For 16 crystals that contain niobium, I calculated the electron mean free path at 300 K, Fermi velocity and basal-plane product of resistivity and mean free path with r2SCAN in the unnamed code, and the results are in the table below.

```
crystal           electron mean free path at 300 K (nm)  mean Fermi velocity (×10⁵ m/s)  basal-plane product of resistivity and mean free path (×10⁻¹⁶ Ω m²)
NbVN2 (P3m1)                                        2.3                            2.83                                                               16.877
HfNbGe2 (P4/mmm)                                    2.8                            4.49                                                               14.510
ZrNbC2 (P4/mmm)                                     4.5                            7.08                                                               10.974
NbS (WC type)                                       4.6                            5.71                                                                9.557
NbRe2 (I4/mmm)                                      4.7                            6.54                                                                5.676
TiNbAl2 (I4/mmm)                                    6.4                            4.30                                                               11.731
NbB2 (P6/mmm)                                       6.7                            8.53                                                                6.125
Nb2GaC (R3m)                                        6.9                            4.98                                                                9.825
NbAu3 (P4/mmm)                                      8.3                            6.28                                                                7.791
Nb2AlC (R3m)                                        9.1                            5.22                                                                9.774
ZrNbN (P3m1)                                        9.6                            4.13                                                               28.955
NbCo2Rh (P4/mmm)                                   12.2                            3.48                                                               10.451
ZrNbCN (P3m1)                                      12.8                            4.88                                                               35.369
NbNi3 (I4/mmm)                                     12.9                            4.21                                                               11.850
NbRhIr2 (P4/mmm)                                   17.3                            6.41                                                               11.178
NbWMo2 (P4/mmm)                                    20.5                            7.53                                                                8.149
```

Looking at basal-plane product of resistivity and mean free path, ZrNbCN comes out highest at 35.369 ×10⁻¹⁶ Ω m² and NbRe2 lowest at 5.676 ×10⁻¹⁶ Ω m². There is a tendency for a larger basal-plane product of resistivity and mean free path to come with a lower Fermi velocity. ZrNbCN and NbCo2Rh go the other way. The basal-plane product of resistivity and mean free path is 35.369 ×10⁻¹⁶ Ω m² for ZrNbCN and 10.451 ×10⁻¹⁶ Ω m² for NbCo2Rh, so larger for ZrNbCN, but the Fermi velocity of ZrNbCN is higher, 4.88 ×10⁵ m/s against 3.48 ×10⁵ m/s. ZrNbC2 and NbS are another exception: ZrNbC2 has the larger basal-plane product of resistivity and mean free path (10.974 ×10⁻¹⁶ Ω m² against 9.557 ×10⁻¹⁶ Ω m²), yet its Fermi velocity is higher than that of NbS (7.08 ×10⁵ m/s against 5.71 ×10⁵ m/s). The 3 crystals that contain nitrogen have a mean basal-plane product of resistivity and mean free path of 27.067 ×10⁻¹⁶ Ω m², and the others one of 9.815 ×10⁻¹⁶ Ω m².